We calculated the volume per atom and density for 9 crystals of space group P3m1 using AM05 in SIESTA 5.4.2, and the results are gathered in the table. The mean atomic mass is not a calculated result. It follows directly from the chemical formula.

```
crystal       mean atomic mass (u)  volume per atom (Å³)  density (g/cm³)
Co2AgRh                         82                 12.94           10.546
MgCd3O4                         53                 15.43            5.723
ZnCd2HgSe2S2                    89                 25.93            5.707
Cd4Se3S                         90                 27.81            5.364
MnZnSe2                         70                 24.32            4.749
Ga3SbP2                         65                 23.28            4.671
B3SbP2                          36                 13.82            4.329
AlGa5P6                         47                 20.51            3.787
TiSi3O8                         22                 19.03            1.892
```

- Of all entries, Co2AgRh has the highest density (10.546 g/cm³) and TiSi3O8 has the lowest density (1.892 g/cm³).
- There is a general tendency for a higher density to go with a higher mean atomic mass. Do not expect it to hold for every pair.
- The trend does not hold for Co2AgRh compared with Cd4Se3S. Although Co2AgRh has the higher density, 10.546 g/cm³ against 5.364 g/cm³, its mean atomic mass of 82 u is lower than the 90 u of Cd4Se3S.
- The volume per atom of Cd4Se3S is 27.81 Å³, that of Co2AgRh only 12.94 Å³. This is why Cd4Se3S ends up less dense although its atoms are heavier, since density is mass per atom over volume per atom.
- The density barely separates MgCd3O4 from ZnCd2HgSe2S2, 5.723 g/cm³ against 5.707 g/cm³, while the mean atomic mass does: 53 u for MgCd3O4 and 89 u for ZnCd2HgSe2S2.